**Crystals that contain rubidium: computed elastic constant C13 and elastic constant C33**

Using SevenNet 0.13.0 at the SevenNet-0+D3(BJ) level, we obtain the elastic constant C13 and elastic constant C33 of 6 crystals that contain rubidium, listed in the table. The column for the mean atomic mass follows from each formula and needs no calculation.

```
crystal,structure,mean atomic mass (u),C13 (GPa),C33 (GPa)
CsRbS,P4/nmm,83.5,9.81,36.90
RbKSn2O3,R-3m,58.6,2.38,34.76
Rb2NiO2,I4/mmm,52.3,17.14,68.38
RbKS,P4/nmm,52.2,10.36,41.50
Rb2BaMgP2O8,P-3m1,37.3,26.12,139.83
RbKMnF4,I4mm,36.5,23.40,72.81
```

Rb2BaMgP2O8 gives the highest elastic constant C33, 139.83 GPa. At the other end, RbKSn2O3 gives 34.76 GPa. We rank the crystals by elastic constant C33 and by elastic constant C13 and obtain the same sequence in both cases.